The table lists the longitudinal speed of sound, maximum zone-centre phonon frequency without LO shift and volume per atom of 11 crystals that contain hafnium, calculated with MACE-MPA-0 in MACE 0.3.16.

```
crystal             longitudinal speed of sound (km/s)  max. phonon at Γ, no LO shift (cm⁻¹)  volume per atom (Å³)
Hf2TiVN4 (P2/m)                                  6.241                                 513.0                  10.5
Hf2SiGeO8 (Cmmm)                                 6.943                                 802.2                  10.7
Zr3Hf2O10 (C2/m)                                 6.765                                 646.6                  11.2
Hf4NbN5 (R-3m)                                   5.934                                 466.9                  11.5
HfN (rock salt)                                  5.758                                 396.7                  11.6
ZrHf3C3O (Pmmm)                                  6.495                                 584.6                  12.5
ZrHfNb2O8 (C222)                                 5.556                                 618.0                  13.9
KBaHfNbO6 (F-43m)                                6.769                                 799.7                  14.1
Hf3AlC2 (P6_3/mmc)                               5.595                                 576.0                  15.3
Zr2Hf4P5C (Cm)                                   5.363                                 426.8                  16.9
Hf2NiIr (P4/mmm)                                 3.655                                 151.1                  17.0
```

Among these crystals, the maximum zone-centre phonon frequency without LO shift of Hf2SiGeO8 is highest, at 802.2 cm⁻¹. That of Hf2NiIr is lowest, at 151.1 cm⁻¹. In most cases, the maximum zone-centre phonon frequency without LO shift is higher where the longitudinal speed of sound is higher. Hf2TiVN4 departs from this trend: its longitudinal speed of sound of 6.241 km/s exceeds the 5.556 km/s of ZrHfNb2O8, yet its maximum zone-centre phonon frequency without LO shift of 513.0 cm⁻¹ is lower than the 618.0 cm⁻¹ of ZrHfNb2O8.